## Computed density of states near the Fermi level and substitution energy of point defects in crystals that contain copper

Listed are 16 point defects in crystals that contain copper with their density of states near the Fermi level and substitution energy, as calculated in GPAW 26.7.0 with PBE.

```
crystal	crystal structure	defect	DOS within 0.4 eV of the Fermi level (states/eV per atom)	substitution energy (eV)
ZnCuSe2	R3m	In-doped, cell of 28 atoms	0.432	-1.540
InCuSeS	P3m1	Zr-doped, cell of 36 atoms	0.278	-1.168
MgCu2	cubic Laves	Pt-doped, cell of 24 atoms	0.372	-1.138
CuAgAs2Te2	Pmn2_1	Se-doped, cell of 24 atoms	0.234	-0.213
Al3NiCu	P3m1	Pd-doped, cell of 45 atoms	0.211	-0.207
GaCuTe2	R-3m	Pb-doped, cell of 28 atoms	0.517	-0.091
Cu	fcc	Au-doped, cell of 27 atoms	0.295	-0.016
AlCu	R-3m	Zn-doped, cell of 32 atoms	0.321	0.186
Cu2SnBi	P-6m2	Cd-doped, cell of 32 atoms	0.408	0.228
Cu2Sb	P4/nmm	Fe-doped, cell of 24 atoms	0.379	0.290
MgCu2Sn	P6_3/mmc	Pb-doped, cell of 24 atoms	0.291	0.552
Al4CuRh	I422	Sn-doped, cell of 24 atoms	0.424	0.594
KCu4As2	R-3m	Si-doped, cell of 28 atoms	0.301	0.705
CuBiTeO	P4/nmm	Pb-doped, cell of 32 atoms	0.176	0.727
AlCu3	P4/mmm	Sn-doped, cell of 32 atoms	0.295	1.028
Zr3Cu4Si2	P-62m	Al-doped, cell of 27 atoms	0.431	1.103
```

Across these crystals, the substitution energy showed no clear dependence on the density of states near the Fermi level.

Only neutral defects were considered. Their energies assume exchange of atoms with the pure elements.